**Crystals of three elements: density, mean nearest-neighbour distance and formation energy**

None of the values in this table are measured. The density, mean nearest-neighbour distance and formation energy of these 13 crystals of three elements come from PBE calculations carried out in VASP 6.6.1. Do not confuse the mean atomic mass with the calculated values. It is taken from the formula.

```
crystal           structure  mean atomic mass (u)  density (g/cm³)  mean nearest-neighbour distance (Å)  formation energy (eV/atom)
Cd2HgS3              P6_3mc                    87            5.467                               2.5758                       -0.46
In2TeC                 R-3m                    92            7.321                               2.6289                        0.64
Zr3Hf5Si8                C2                    87            8.334                               2.5793                       -0.86
Hg3TeSe2              P-3m1                   148            9.464                               2.9335                       -0.03
Pd5Pt3Ge8                Pm                   106           10.539                               2.5158                       -0.46
Ta2MoO8                Cmmm                    53            6.282                               1.9341                       -2.50
VGaGe2                 P3m1                    66            5.928                               2.5174                        0.27
InAuSn3                  Cc                   134            8.442                               2.9039                       -0.08
PdRuSi                P-62m                    79            9.187                               2.4253                       -0.40
LaCoO3     cubic perovskite                    49            7.239                               2.0763                       -2.22
GdCdHg             P6_3/mmc                   157           10.379                               3.0381                       -0.41
Al4NiRu                R-3m                    45            4.591                               2.4878                       -0.38
W3MoO12                Pmmm                    52            6.200                               1.9138                       -2.08
```

If we sort the table by density, Pd5Pt3Ge8 comes out on top with 10.539 g/cm³ and Al4NiRu at the bottom with 4.591 g/cm³. In most cases, going to a crystal with a higher mean atomic mass also brings a higher density. Cd2HgS3 and LaCoO3 run against this: Cd2HgS3 has the higher mean atomic mass (87 u against 49 u), yet its density is lower (5.467 g/cm³ against 7.239 g/cm³). For Cd2HgS3 the atoms are heavier than for LaCoO3, but they also take up more room, 26.4 Å³ per atom against 11.3 Å³. Because density is mean atomic mass over volume per atom, the larger volume explains why Cd2HgS3 is the less dense of the two.